Gap between filled and empty levels and defect formation energy in a set of selenium vacancies

For 8 selenium vacancies we calculated the gap between filled and empty levels and defect formation energy with rev-vdW-DF2, using CP2K, and the results are collected in the following table.

| crystal | crystal structure | defect | gap between filled and empty levels (eV) | defect formation energy (eV) |
|---|---|---|---|---|
| In2SeS | R3m | Se vacancy, cell of 27 atoms | 0.766 | 1.9 |
| W2TeSe3 | P3m1 | Se vacancy (site 3 of 3), cell of 23 atoms | 0.416 | 3.4 |
| WMoSe3S | P3m1 | Se vacancy (site 3 of 3), cell of 23 atoms | 0.310 | 3.1 |
| WMoTe2Se2 | P-6m2 | Se vacancy, cell of 23 atoms | 0.241 | 3.7 |
| WMoSe4 | P-6m2 | Se vacancy (next to 3 Mo), cell of 23 atoms | 0.228 | 3.1 |
| Ge2Sb2Se5 | – | Se vacancy (next to 3 Ge and 3 Sb), sheet, cell of 35 atoms | 0.000 | 2.0 |
| Mo2Te3Se | P3m1 | Se vacancy, cell of 23 atoms | 0.000 | 3.4 |
| WMo3Te6Se2 | Pmm2 | Se vacancy, cell of 23 atoms | 0.000 | 3.3 |

The defect formation energy does not follow the gap between filled and empty levels in any obvious direction for this set. The mean gap between filled and empty levels is 0.156 eV for the 5 crystals that contain molybdenum and 0.394 eV for those that do not. We treat the defects as neutral and take their energies relative to the pure elements, with which the atoms are exchanged.